Summary of substitution energy and change in volume per atom in indium-doped crystals

Using VASP 6.6.1 with r2SCAN, we computed the substitution energy and change in volume per atom of 12 indium-doped crystals. The table summarizes the results.

| crystal | crystal structure | defect | substitution energy (eV) | change in volume (%) |
|---|---|---|---|---|
| BeTeO4 | I-4 | In-doped, cell of 30 atoms | 3.672 | 8.39 |
| TiMoN2 | P3m1 | In-doped, cell of 32 atoms | 3.347 | 2.14 |
| Mg3ZnGe2O8 | R-3m | In-doped, cell of 28 atoms | 2.762 | 3.74 |
| GeC | R3m | In-doped, cell of 30 atoms | 2.364 | 2.35 |
| NbSiAs | P4/nmm | In-doped, cell of 24 atoms | 1.959 | 2.58 |
| Si7Ge2C3 | Cm | In-doped, cell of 36 atoms | 1.318 | 1.05 |
| Cd2HgTe3 | Pm | In-doped, cell of 24 atoms | 0.766 | 1.51 |
| Al6CuPt | P4/mmm | In-doped, cell of 32 atoms | 0.760 | 1.93 |
| HfZn2 | cubic Laves | In-doped, cell of 24 atoms | 0.253 | 2.22 |
| Cs4Au7Sn2 | R-3m | In-doped, cell of 26 atoms | 0.027 | 0.31 |
| AgSn2 | fluorite | In-doped, cell of 24 atoms | −0.303 | −0.37 |
| Cd2Hg2Te3Se | R3m | In-doped, cell of 32 atoms | −0.321 | 0.84 |

Of all entries, In-doped BeTeO4 has the highest substitution energy, at 3.672 eV, and In-doped Cd2Hg2Te3Se the lowest, at −0.321 eV. On the whole, entries whose substitution energy is higher also show a larger change in volume per atom. In-doped TiMoN2 runs against this trend: its substitution energy is higher than that of In-doped NbSiAs (3.347 eV against 1.959 eV), yet its change in volume per atom, at 2.14 %, is smaller than the 2.58 % of In-doped NbSiAs.

All defects are taken as neutral. Their energies refer to atoms exchanged with the pure elements.